# Lattice parameter a and density of crystals of the CdI2 type

Calculations with MACE-MPA-0, carried out in MACE, yielded the lattice parameter a and density of the 9 crystals of the CdI2 type shown in the table. No calculation is involved in the mean atomic mass, which is given by the formula of each crystal.

\begin{tabular}{lrrr}
\hline
crystal & mean atomic mass (u) & a (Å) & density (g/cm³) \\
\hline
PdTe2 & 121 & 4.09 & 7.878 \\
IrTe2 & 149 & 4.03 & 9.738 \\
RhTe2 & 119 & 4.00 & 7.829 \\
TiTe2 & 101 & 3.75 & 6.016 \\
Al2Pt & 83 & 2.99 & 8.689 \\
Ag2Pt & 137 & 2.84 & 13.495 \\
Pd2Rh & 105 & 2.77 & 11.629 \\
CoRu2 & 87 & 2.67 & 10.998 \\
Co2Pt & 104 & 2.66 & 13.374 \\
\hline
\end{tabular}

The lattice parameter a ranges from 2.66 Å for Co2Pt to 4.09 Å for PdTe2. A higher density is in general accompanied by a smaller lattice parameter a. An exception is formed by PdTe2 and TiTe2: PdTe2 has the higher density (7.878 g/cm³ against 6.016 g/cm³), yet its lattice parameter a is larger (4.09 Å against 3.75 Å).